Calculated longitudinal speed of sound and bulk modulus of 10 crystals of three elements. Method PET-OMat-S, program UPET.

\begin{tabular}{lrrr}
\hline
crystal & structure & longitudinal speed of sound (km/s) & bulk modulus (GPa) \\
\hline
Fe2CoAu & Pmmm & 4.043 & 118.74 \\
KNa2N9 & C2/m & 4.363 & 21.55 \\
Al5Cu3Ag2 & C2/m & 5.045 & 95.48 \\
Ta4Co7Ag & C2/m & 5.076 & 202.53 \\
Ta2Ni3Ru3 & Pmmm & 5.502 & 238.84 \\
CoNi2Cu & P4mm & 5.668 & 183.52 \\
TiNbAl2 & Pmmm & 6.490 & 125.94 \\
VMoSi4 & Cmme & 8.297 & 186.65 \\
VMoB2 & Amm2 & 8.753 & 281.54 \\
Ti3VO8 & C2/m & 9.045 & 207.29 \\
\hline
\end{tabular}

Longitudinal speed of sound is highest for Ti3VO8 (9.045 km/s) and lowest for Fe2CoAu (4.043 km/s). Crystals with a higher bulk modulus mostly have a higher longitudinal speed of sound. An exception is Ta4Co7Ag: its bulk modulus is higher than that of TiNbAl2 (202.53 GPa against 125.94 GPa), yet its longitudinal speed of sound is lower (5.076 km/s against 6.490 km/s).